The table below gives the calculated Poisson's ratio and minimum optical phonon frequency of 17 crystals that contain manganese, obtained with SevenNet-0 in SevenNet.

| crystal | structure | Poisson's ratio | min. optical phonon at Γ (cm⁻¹) |
|---|---|---|---|
| MnFe2Ni5 | Pmmm | 0.34 | 113.55 |
| Mn2FePt | P4/mmm | 0.28 | 69.82 |
| MnCo6Pt | P4/mmm | 0.35 | 76.42 |
| Nb2Mn3Mo | R-3m | 0.40 | 66.65 |
| VMnAlCo | F-43m | 0.43 | 109.22 |
| MnFeCo2Ni4 | Pmm2 | 0.35 | 115.23 |
| Mn2HgTe2Se | P3m1 | 0.39 | 21.62 |
| KMnS2 | C2/c | 0.34 | 32.11 |
| Mn2ZnNi | P4/mmm | 0.33 | 121.59 |
| MnFe6 | C2/m | 0.31 | 88.52 |
| ZrMn2 | cubic Laves | 0.45 | 97.35 |
| Sr2MnO3 | Immm | 0.26 | 71.34 |
| Nb2MnCoSb2 | R3m | 0.40 | 86.82 |
| MnNi2Sb | P6_3/mmc | 0.48 | 28.50 |
| VMnAs2 | P-3m1 | 0.35 | 108.92 |
| Mn2TeS | C2/m | 0.32 | 44.17 |
| MnInAsSe | R3m | 0.35 | 47.66 |

We see no obvious link between Poisson's ratio and minimum optical phonon frequency in this set. Averaged over the 4 crystals that contain iron, the Poisson's ratio is 0.32. For the others it is 0.37. Of these crystals, MnNi2Sb has the highest Poisson's ratio, at 0.48, whilst Sr2MnO3 has the lowest Poisson's ratio, at 0.26.